### Table of maximum zone-centre phonon frequency without LO shift and Fermi velocity for crystals that contain silver

Here are 7 crystals that contain silver with their maximum zone-centre phonon frequency without LO shift and Fermi velocity, calculated with PBE+D3 using CP2K 2026.2.

| crystal | max. phonon at Γ, no LO shift (cm⁻¹) | mean Fermi velocity (×10⁵ m/s) |
|---|---|---|
| CdAg (CsCl type) | 116.6 | 15.62 |
| LiGaAg2 (Heusler) | 350.8 | 12.35 |
| LiAlAg2 (Heusler) | 366.2 | 12.45 |
| Li3Ag (Fm-3m) | 386.8 | 7.82 |
| InAg (WC type) | 155.4 | 11.83 |
| AgSb (WC type) | 129.9 | 11.55 |
| LaAg (CsCl type) | 93.3 | 4.36 |

As far as this table goes, knowing the Fermi velocity tells you little about the maximum zone-centre phonon frequency without LO shift. The highest Fermi velocity belongs to CdAg (15.62 ×10⁵ m/s), while LaAg has the lowest (4.36 ×10⁵ m/s).